## Calculated Fermi velocity and density of states near the Fermi level of crystals that contain nickel

For 17 crystals that contain nickel, the table reports Fermi velocity and density of states near the Fermi level as obtained from calculations with PBEsol. These calculations were carried out in FLEUR. All calculations start from structures that had been relaxed with PBE. Mean atomic masses are fixed by the composition. They do not depend on the calculations.

```
crystal            mean Fermi velocity (×10⁵ m/s)  mean atomic mass (u)  DOS within 0.2 eV of the Fermi level (states/eV per atom)
AlNi (WC type)                               6.23                  42.8                                                       0.38
MgNi2Sn (Heusler)                            6.33                  65.1                                                       0.52
NiPdBi2 (P-3m1)                              6.43                 145.8                                                       0.61
NiPtTe2 (P-3m1)                              5.16                 127.2                                                       0.65
Fe2NiPt (Pmmm)                               4.08                  91.4                                                       0.65
NiRuBi2 (P-3m1)                              4.84                 144.4                                                       0.72
MnNi (P4/mmm)                                3.37                  56.8                                                       0.73
VNiPt (Imm2)                                 3.48                 101.6                                                       0.83
FeCoNiPt (P4mm)                              2.63                  92.1                                                       0.92
Co2NiPd (Pmmm)                               2.64                  70.7                                                       1.21
AlCo2Ni (P-6m2)                              1.88                  50.9                                                       1.22
La2CoNi (R3m)                                2.08                  98.9                                                       1.23
NiMo (P4/nmm)                                2.14                  77.3                                                       1.25
Ni3Cu (I4/mmm)                               2.10                  59.9                                                       1.29
MnCoNiPt (Pmmm)                              2.40                  91.9                                                       1.30
CoNi2Pt (P4mm)                               2.75                  92.8                                                       1.32
NiCuRu (Fmm2)                                2.57                  74.4                                                       1.45
```

- Of the crystals listed, NiPdBi2 has the highest Fermi velocity, at 6.43 ×10⁵ m/s. The lowest Fermi velocity belongs to AlCo2Ni, at 1.88 ×10⁵ m/s.
- The data show a tendency for the density of states near the Fermi level and the Fermi velocity to move in opposite directions. A crystal with a higher density of states near the Fermi level mostly has a lower Fermi velocity.
- CoNi2Pt runs against this tendency when compared with AlCo2Ni. Its density of states near the Fermi level is higher, with 1.32 states/eV per atom as opposed to 1.22 states/eV per atom. Its Fermi velocity, however, is higher, with 2.75 ×10⁵ m/s as opposed to 1.88 ×10⁵ m/s.
- Averaged over the 6 crystals that contain cobalt, the Fermi velocity is 2.40 ×10⁵ m/s. For the rest of the table the mean is 4.25 ×10⁵ m/s.